We calculated the effective electron mass, band gap and effective hole mass of 7 crystals of four elements with PBE, running the calculations in CP2K. The table gathers the results. The mean atomic mass in the table is not a result of the calculations. It follows directly from the chemical formula.

\begin{tabular}{lrrrr}
\hline
crystal & electron mass (mₑ) & band gap (eV) & mean atomic mass (u) & hole mass (mₑ) \\
\hline
TiSi2SnO8 (Pmmn) & 1.62 & 1.78 & 29 & 1.696 \\
LaGa3B4O12 (R32) & 0.62 & 4.19 & 29 & 3.269 \\
LaSc2BiO6 (R32) & 0.49 & 1.69 & 53 & 3.022 \\
BaCdAsF (P4/nmm) & 0.24 & 1.08 & 86 & 0.367 \\
HfGaN2F (P-6m2) & 0.21 & 1.58 & 59 & 0.264 \\
YAlInN3 (Imm2) & 0.15 & 1.19 & 45 & 0.418 \\
Zn4TeSeS2 (I-42m) & 0.12 & 1.18 & 67 & 0.257 \\
\hline
\end{tabular}

Start by finding the ends of the range. TiSi2SnO8 has the largest effective electron mass in the table, 1.62 mₑ, and Zn4TeSeS2 has the smallest effective electron mass, 0.12 mₑ. Sort the rows by effective electron mass and the effective hole mass mostly climbs along with it, so a larger effective electron mass usually means a larger effective hole mass. The trend breaks for TiSi2SnO8 and LaGa3B4O12: TiSi2SnO8 has a larger effective electron mass (1.62 mₑ, against 0.62 mₑ for LaGa3B4O12), but the effective hole mass of TiSi2SnO8 is smaller, at 1.696 mₑ against 3.269 mₑ.

As a rule, band gaps from PBE come out smaller than the measured ones.